The following values are calculated, not measured: degree of spin polarisation near the Fermi level and net spin moment per atom for 13 crystals of space group P-62m, obtained with LDA in GPAW. The crystal structures had been relaxed with PBEsol before these calculations.

<table>
<tr><th>crystal</th><th>degree of spin polarisation (%)</th><th>net moment per atom (μB)</th></tr>
<tr><td>MnCoP</td><td>4.7</td><td>0.894</td></tr>
<tr><td>Li6CoBi2</td><td>49.7</td><td>0.107</td></tr>
<tr><td>MnNiP</td><td>55.4</td><td>0.717</td></tr>
<tr><td>CoMoGe</td><td>10.2</td><td>0.167</td></tr>
<tr><td>NbMnSi</td><td>28.5</td><td>0.171</td></tr>
<tr><td>CeCdPd</td><td>57.4</td><td>0.201</td></tr>
<tr><td>Nb3Co3SiGe2</td><td>4.2</td><td>0.060</td></tr>
<tr><td>MnRhGe</td><td>43.8</td><td>1.249</td></tr>
<tr><td>MnAuP</td><td>29.5</td><td>1.036</td></tr>
<tr><td>Co3W3SiGe2</td><td>3.9</td><td>0.032</td></tr>
<tr><td>Li6CoPb2</td><td>57.7</td><td>0.106</td></tr>
<tr><td>MnRuAs</td><td>15.3</td><td>1.248</td></tr>
<tr><td>CoRhAs</td><td>83.5</td><td>0.351</td></tr>
</table>

Of the crystals listed, MnRhGe has the largest net spin moment per atom, at 1.249 μB, while Co3W3SiGe2 has the smallest, at 0.032 μB. Within this table, knowing the net spin moment per atom of a crystal tells one little about its degree of spin polarisation near the Fermi level.